Table of density and volume per atom for crystals of space group R-3m that contain oxygen

This table gives the density and volume per atom of 9 crystals of space group R-3m that contain oxygen. All values were calculated with PBEsol using CP2K 2026.2.

```
crystal	density (g/cm³)	volume per atom (Å³)
MgTi4O8	3.931	11.171
KYO2	4.178	15.897
MgCr4O8	4.339	10.605
Mg3ZnO4	4.350	9.653
Sr3Tc2O8	5.025	14.913
Cd3BiO8	5.363	17.396
BaSrO2	5.507	19.370
GaCuO2	6.179	11.104
AlGaAu2O4	9.880	11.652
```

- I obtain the highest density for AlGaAu2O4, with 9.880 g/cm³, and the lowest for MgTi4O8, with 3.931 g/cm³.
- The densities show no clear dependence on the volumes per atom in this table.
- I obtain the density as the mean atomic mass (in u) over the volume per atom (in Å³), times 1.6605 to convert to g/cm³.
- Averaged over the 3 crystals that contain magnesium, the density is 4.207 g/cm³. For the remaining crystals, the mean is 6.022 g/cm³.